Electron affinity, ionisation energy and minimum direct gap of films with (11-20) faces

The electron affinity, ionisation energy and minimum direct gap in the following table were computed in SIESTA with vdW-DF-cx, for 9 films with (11-20) faces. The crystal structures were relaxed beforehand with a different method, PBEsol.

| crystal | crystal structure | film | electron affinity (eV) | ionisation energy (eV) | minimum direct gap (eV) |
|---|---|---|---|---|---|
| Al3As2P(11-20) | P3m1 | 4.0 Å | 3.6 | 5.652 | 2.247 |
| Li2NbBiO6(11-20) | R-3 | 7.8 Å | 6.0 | 6.957 | 0.946 |
| MgZn2CdS4(11-20) | R3m | 9.8 Å | 3.4 | 5.921 | 2.529 |
| AlAuTe2(11-20) | R3m | 8.9 Å | 3.8 | 5.159 | 1.463 |
| SnPbSeS(11-20) | R3m | 8.4 Å | 3.5 | 4.420 | 1.038 |
| GaInSbAs(11-20) | P3m1 | 6.5 Å | 4.2 | 4.963 | 1.102 |
| AlInO3(11-20) | R3c | 7.7 Å | 4.8 | 6.629 | 1.784 |
| Ga2PN(11-20) | R3m | 3.5 Å | 3.1 | 5.570 | 2.460 |
| AlGa4P5(11-20) | R3m | 5.8 Å | 5.0 | 5.337 | 0.507 |

As a rule, a larger minimum direct gap goes with a smaller electron affinity in this table, with some exceptions. Compare AlInO3(11-20) and SnPbSeS(11-20): the minimum direct gap is larger for AlInO3(11-20) (1.784 eV, against 1.038 eV), but the electron affinity is larger (4.8 eV, against 3.5 eV). MgZn2CdS4(11-20) has the largest minimum direct gap in the table, 2.529 eV, and AlGa4P5(11-20) the smallest, 0.507 eV.